# Table of lattice parameter c, minimum direct gap and refractive index for crystals of the NiAs type

This entry collects lattice parameter c, minimum direct gap and refractive index for 6 crystals of the NiAs type. None of the values is measured: I calculated all of them in VASP 6.6.1 with PBE.

```
crystal  c (Å)  minimum direct gap (eV)  long-wavelength refractive index
GaN      5.101                      1.3                              3.06
BeS      5.246                      3.4                              3.01
AlN      4.881                      4.8                              2.31
BaO      6.641                      2.6                              2.12
LiI      6.981                      4.3                              2.04
LiBr     6.454                      4.9                              1.85
```

Where one crystal has a higher refractive index than another, its minimum direct gap is usually smaller. The minimum direct gap of BeS is larger than that of BaO (3.4 eV against 2.6 eV), even though BeS has the higher refractive index (3.01 against 2.12). No crystal here exceeds the minimum direct gap of LiBr, which is 4.9 eV, and none falls below that of GaN, which is 1.3 eV.